For 8 crystals that contain lithium, I calculated the minimum optical phonon frequency, maximum zone-centre phonon frequency without LO shift and Young's modulus with SevenNet-0+D3(BJ) in SevenNet 0.13.0, and the results are in the table below.

| crystal | structure | min. optical phonon at Γ (cm⁻¹) | max. phonon at Γ, no LO shift (cm⁻¹) | Young's modulus (GPa) |
|---|---|---|---|---|
| LiTi2BiO6 | P4/mmm | -263 | 778.56 | 187 |
| LiAgAu2Br8 | P-1 | 14 | 234.29 | 15 |
| LiAgAu2Cl8 | P-1 | 19 | 321.10 | 12 |
| SrLi3AlTe4 | P-43m | 29 | 368.74 | 27 |
| KLiTa2O6 | Pmm2 | 73 | 832.37 | 211 |
| Li6LaYAs4 | P2/m | 77 | 405.10 | 86 |
| Li2AlGaO4 | C222_1 | 85 | 789.44 | 103 |
| Li2SnO3 | Cmc2_1 | 95 | 669.11 | 72 |

Broadly speaking, a crystal with a higher Young's modulus also has a higher maximum zone-centre phonon frequency without LO shift, but the pattern is not strict. Compare LiTi2BiO6 with Li2AlGaO4. The Young's modulus of LiTi2BiO6 is higher (187 GPa against 103 GPa), and still its maximum zone-centre phonon frequency without LO shift of 778.56 cm⁻¹ is lower than that of Li2AlGaO4, which is 789.44 cm⁻¹.

A mean Young's modulus of 143 GPa holds for the 4 crystals that contain oxygen, compared with 35 GPa for the others. In terms of Young's modulus, the range runs from 12 GPa for LiAgAu2Cl8 up to 211 GPa for KLiTa2O6. About the phonon table: frequencies shown with a minus sign are imaginary, so the structure they belong to is not stable as given. These results don't settle which of the crystals can be made. A few of them exist only on paper.